### Table of minimum direct gaps for crystals that contain zinc

The following table gives the minimum direct gaps of 10 crystals that contain zinc. The values are results of HSE06@PBE calculations carried out in GPAW 26.7.0. Structural relaxation preceded these calculations and was done with PBE+D3(BJ). The column of mean atomic mass derives from the formula alone, not from the calculations.

```
crystal     structure  minimum direct gap (eV)  mean atomic mass (u)
MgZnH4O4         C2/m                    5.370                  15.8
MgZnO2           Pmma                    4.028                  30.4
ZnO          P6_3/mmc                    2.368                  40.7
ZnO          wurtzite                    2.506                  40.7
ZnCdP2S6           C2                    3.487                  43.2
ZnS          P6_3/mmc                    2.838                  48.7
ZnSnO2             Pm                    1.343                  54.0
ZnSn2O3        P2_1/m                    1.361                  58.5
ZnSe      zinc blende                    2.331                  72.2
ZnCd3Se4        I-42m                    1.397                  89.8
```

No crystal in the table exceeds MgZnH4O4 in minimum direct gap (5.370 eV), and none falls below ZnSnO2 (1.343 eV). The minimum direct gap and the mean atomic mass broadly run against each other: crystals whose minimum direct gap is larger mostly have a lower mean atomic mass. A departure from this is found for ZnS and ZnO (P6_3/mmc). Although the minimum direct gap of ZnS is larger (2.838 eV versus 2.368 eV), its mean atomic mass is higher (48.7 u versus 40.7 u).